Table of Fermi velocity and density for crystals that contain molybdenum

For 10 crystals that contain molybdenum, the Fermi velocity and density were calculated with r2SCAN+SOC, using the unnamed code, and are collected in the table below. Note on the mass column: these values follow from the formulas and are not calculated results.

```
crystal  structure  mean atomic mass (u)  mean Fermi velocity (×10⁵ m/s)  density (g/cm³)
MoSiC2         R3m                    37                             3.1              5.3
VMoC2          R3m                    43                             3.5              5.9
MoGeC2         R3m                    48                             3.2              6.4
Al2Mo       P6/mmm                    50                             4.0              5.5
Ti2CuMo     P4/mmm                    64                             3.3              7.0
TaMoN2        Pmm2                    76                             4.5             12.1
WMoSiC        Pmm2                    80                             3.7             10.3
WMoSiN        Pmm2                    80                             3.8             10.5
WMoSiGe       Pmm2                    95                             4.1             10.3
RuMo       WC type                    99                             5.2             11.3
```

With 5.2 ×10⁵ m/s, the Fermi velocity of RuMo is the highest in the table. The Fermi velocity of MoSiC2, 3.1 ×10⁵ m/s, is the lowest. There is a general trend in the table. When the Fermi velocity is higher, the mean atomic mass is in most cases higher as well. An exception can be seen in Al2Mo and WMoSiC. With a Fermi velocity of 4.0 ×10⁵ m/s against 3.7 ×10⁵ m/s, Al2Mo has the higher Fermi velocity, and still its mean atomic mass is lower: 50 u against 80 u for WMoSiC. Among the crystals, 4 contain carbon. Their mean Fermi velocity is 3.4 ×10⁵ m/s, while the other crystals have a mean of 4.2 ×10⁵ m/s.